Each row gives the calculated Fermi velocity and mean nearest-neighbour distance of one of 13 crystals of three elements (PBE, VASP 6.6.1).

| crystal | mean Fermi velocity (×10⁵ m/s) | mean nearest-neighbour distance (Å) |
|---|---|---|
| ScInAg2 (Heusler) | 6.1 | 2.946 |
| InNi2Sn (Heusler) | 7.8 | 2.746 |
| NiCu2Ag (F-43m) | 5.7 | 2.578 |
| MnCoSb (half-Heusler) | 3.3 | 2.520 |
| ScTaMo2 (P2/m) | 4.1 | 2.768 |
| Li2InTl (F-43m) | 7.4 | 3.039 |
| ZnRuP2 (R3m) | 3.7 | 2.283 |
| CoAgAs2 (P-3m1) | 3.9 | 2.492 |
| NiAgSn2 (P-3m1) | 7.5 | 2.666 |
| NbWMo2 (Cmmm) | 7.1 | 2.732 |
| MnCoB2 (Amm2) | 2.2 | 1.972 |
| TaCdSe2 (P-6m2) | 4.1 | 2.711 |
| CdAg2Pb (Pmm2) | 8.8 | 3.013 |

Broadly, mean nearest-neighbour distance and Fermi velocity rise together, so a larger mean nearest-neighbour distance usually means a higher Fermi velocity. ScTaMo2 goes against this: its mean nearest-neighbour distance is larger than that of NiAgSn2 (2.768 Å against 2.666 Å), yet its Fermi velocity is lower (4.1 ×10⁵ m/s against 7.5 ×10⁵ m/s). The same holds for ScInAg2 relative to InNi2Sn: with 2.946 Å against 2.746 Å, ScInAg2 has the larger mean nearest-neighbour distance, and its Fermi velocity is nevertheless lower, at 6.1 ×10⁵ m/s against 7.8 ×10⁵ m/s.